Calculations with r2SCAN in the unnamed code gave maximum zone-centre phonon frequency without LO shift, electron mean free path at 300 K and c-axis product of resistivity and mean free path for 9 crystals that contain hafnium. The table collects the results.

| crystal | structure | max. phonon at Γ, no LO shift (cm⁻¹) | electron mean free path at 300 K (nm) | c-axis product of resistivity and mean free path (×10⁻¹⁶ Ω m²) |
|---|---|---|---|---|
| HfH2 | I4/mmm | 1412.42 | 15.63 | 18.55 |
| HfTiC2 | R-3m | 716.25 | 20.46 | 23.87 |
| HfTi2C3 | P-3m1 | 700.38 | 20.82 | 23.25 |
| ZrHfCN | P3m1 | 697.17 | 5.49 | 8.34 |
| ZrHfN2 | P-6m2 | 636.40 | 7.78 | 6.88 |
| ZrHf2C3 | I4/mmm | 623.13 | 21.70 | 29.15 |
| ZrHfN2 | P4/mmm | 508.79 | 4.55 | 6.59 |
| Hf2N | CdI2 type | 500.60 | 3.21 | 10.94 |
| ZrHfAsC | P3m1 | 497.83 | 1.79 | 33.25 |

Of the crystals in the table, ZrHf2C3 has the longest electron mean free path at 300 K, at 21.70 nm. The shortest electron mean free path at 300 K belongs to ZrHfAsC, at 1.79 nm. In most pairs of crystals, the one with the longer electron mean free path at 300 K also has the higher maximum zone-centre phonon frequency without LO shift. Compare ZrHf2C3 with HfH2. The electron mean free path at 300 K of ZrHf2C3 is longer: 21.70 nm against 15.63 nm. The maximum zone-centre phonon frequency without LO shift of ZrHf2C3 is lower: 623.13 cm⁻¹ against 1412.42 cm⁻¹. In the table, 4 crystals contain nitrogen. Their mean electron mean free path at 300 K is 5.26 nm, against 16.08 nm for the rest.